## Effective electron mass and volume per atom for a set of crystals of three elements

Below are the effective electron mass and volume per atom of 10 crystals of three elements. The values are results of LDA calculations carried out with GPAW.

| crystal | structure | electron mass (mₑ) | volume per atom (Å³) |
|---|---|---|---|
| Mg3PbSe4 | P-43m | 0.91 | 28.08 |
| Al3Ga5Se8 | P3m1 | 0.45 | 23.63 |
| LiAlBr4 | Cmmm | 0.31 | 23.45 |
| NbRuBi | half-Heusler | 0.29 | 19.69 |
| HfPdSi | half-Heusler | 0.66 | 17.66 |
| SnPbO3 | Amm2 | 0.28 | 13.26 |
| WMoO4 | P-6m2 | 0.61 | 11.00 |
| ZrHf3O8 | P-4m2 | 0.83 | 10.61 |
| Si7GeC8 | F-43m | 0.31 | 10.39 |
| MgH2O2 | P-3m1 | 0.43 | 7.40 |

Comparing the effective electron mass with the volume per atom for these crystals gives no clear relation.